**Sheets that contain bromine and their calculated interlayer binding energy, layer spacing and band gap**

For 9 sheets that contain bromine, the interlayer binding energy, layer spacing and band gap were obtained from PBE+D3(BJ) calculations carried out in GPAW, and the results are compiled below.

```
crystal                            form  binding energy of the two layers (J/m²)  layer spacing (Å)  band gap (eV)
NbBrN               parallel, Br over N                                     0.41              5.876            0.0
ZrTiBr2         turned 180°, Br over Ti                                     0.37              9.325            0.0
VAsBr     turned 180°, As over a hollow                                     0.57              6.174            0.0
PtBrCl          turned 180°, Br over Pt                                     0.34              5.449            0.0
NiBrCl          turned 180°, Cl over Br                                     0.17              6.384            0.4
Hf2IBrN2         turned 180°, I over Hf                                     0.32             10.101            0.6
NiBr2              parallel, Br over Ni                                     0.24              6.093            0.7
ZrAsBr          turned 180°, As over Br                                     0.27              6.717            1.2
ZrBrN              parallel, Br over Zr                                     0.30              9.756            1.6
```

As a general tendency, crystals whose interlayer binding energy is higher have a smaller band gap. One counterexample is found in ZrBrN, whose interlayer binding energy is higher than that of NiBrCl (0.30 J/m² against 0.17 J/m²) while its band gap is larger (1.6 eV against 0.4 eV). The 3 crystals that contain zirconium show a mean band gap of 0.9 eV, compared with 0.3 eV for the remaining ones.